The table lists the minimum direct gaps of 9 crystals that contain oxygen, calculated with WC in SIESTA. The calculations used crystal structures that had been relaxed beforehand with PBEsol. The column for mean atomic mass follows from the formula of each crystal and does not depend on the calculations.

| crystal | mean atomic mass (u) | minimum direct gap (eV) |
|---|---|---|
| Lu2O3 (P-3m1) | 79.6 | 3.8 |
| TaNbAg2O6 (Fm-3m) | 58.6 | 1.6 |
| HfGeO4 (Pc) | 52.5 | 3.6 |
| LaScIn2O6 (P-3m1) | 51.0 | 2.1 |
| LaNbO4 (P-4m2) | 49.3 | 2.0 |
| Zr2HfGeO8 (I-4) | 46.8 | 4.2 |
| Sr2TiSnO6 (P4/mmm) | 43.8 | 2.3 |
| YAlO3 (R-3c) | 32.8 | 5.1 |
| TiGeO4 (Cmmm) | 30.7 | 1.1 |

Among these crystals, the minimum direct gap is largest for YAlO3 (5.1 eV) and smallest for TiGeO4 (1.1 eV). Comparing the mean atomic mass with the minimum direct gap across the table reveals no clear pattern.